The work function and density of states near the Fermi level of 9 films with (001) faces were computed with PBE. Quantum ESPRESSO 7.5 was used for all runs, and the table shows the results.

| crystal | crystal structure | film | work function (eV) | DOS within 0.2 eV of the Fermi level (states/eV per atom) |
|---|---|---|---|---|
| La2SiC3(001) | – | 13 Å, Si at the surface | 4.974 | 0.396 |
| In2Au(001) | – | 14 Å, Au at the surface | 4.715 | 0.353 |
| V2B3(001) | Cmcm | 8.9 Å | 4.702 | 0.449 |
| Al4Ni3(001) | C2/m | 9.1 Å | 4.441 | 0.569 |
| CuAuSn2(001) | Pnnm | 8.7 Å | 4.408 | 0.377 |
| VW2Si6(001) | Fmmm | 13.6 Å | 4.296 | 0.558 |
| PdBi2(001) | C2/m | 22.4 Å | 4.107 | 0.449 |
| Nb3Mo2B5(001) | – | 8 Å, Mo at the surface | 4.050 | 0.608 |
| Ni3TeS2(001) | – | 14 Å, Te at the surface | 4.044 | 0.718 |

The highest density of states near the Fermi level belongs to Ni3TeS2(001), at 0.718 states/eV per atom. The lowest belongs to In2Au(001), at 0.353 states/eV per atom. As a tendency, the work function is smaller in crystals whose density of states near the Fermi level is higher. Compare Al4Ni3(001) with PdBi2(001). The density of states near the Fermi level is 0.569 states/eV per atom for Al4Ni3(001) and 0.449 states/eV per atom for PdBi2(001). The work function is 4.441 eV for Al4Ni3(001) and 4.107 eV for PdBi2(001), so it is larger for the crystal with the higher density of states near the Fermi level.